# Table of mean nearest-neighbour distance and bulk modulus for crystals of space group Pmn2_1

Below are the calculated mean nearest-neighbour distance and bulk modulus of 18 crystals of space group Pmn2_1. All values come from PET-OMat-S calculations in UPET 0.3.1.

<table>
<tr><th>crystal</th><th>mean nearest-neighbour distance (Å)</th><th>bulk modulus (GPa)</th></tr>
<tr><td>TiAl2Pt</td><td>2.6931</td><td>132.6</td></tr>
<tr><td>InAgSe2</td><td>2.6014</td><td>40.6</td></tr>
<tr><td>TiCoGe2</td><td>2.4802</td><td>133.2</td></tr>
<tr><td>Ru2SiGe</td><td>2.4709</td><td>195.3</td></tr>
<tr><td>Ti2Ni2SiSn</td><td>2.4300</td><td>138.2</td></tr>
<tr><td>CoPdGe2</td><td>2.4176</td><td>137.5</td></tr>
<tr><td>NiMoSi2</td><td>2.3856</td><td>190.1</td></tr>
<tr><td>CoCuGe2</td><td>2.3801</td><td>121.0</td></tr>
<tr><td>GaCoCuAs</td><td>2.3606</td><td>114.0</td></tr>
<tr><td>Cr2AsP</td><td>2.3431</td><td>106.2</td></tr>
<tr><td>NbCo2ReP2</td><td>2.2714</td><td>240.7</td></tr>
<tr><td>VW2N3</td><td>2.1382</td><td>355.5</td></tr>
<tr><td>TiWN</td><td>2.0838</td><td>259.2</td></tr>
<tr><td>HgGeB2C</td><td>1.9529</td><td>83.8</td></tr>
<tr><td>CdGeB2C</td><td>1.9511</td><td>89.5</td></tr>
<tr><td>ZnGeB2C</td><td>1.8818</td><td>96.4</td></tr>
<tr><td>CaMgB8</td><td>1.8703</td><td>149.3</td></tr>
<tr><td>Li2AlGaO4</td><td>1.8448</td><td>94.2</td></tr>
</table>

The bulk modulus ranges from 40.6 GPa for InAgSe2 to 355.5 GPa for VW2N3. Within this set, knowing the bulk modulus of a crystal says little about its mean nearest-neighbour distance.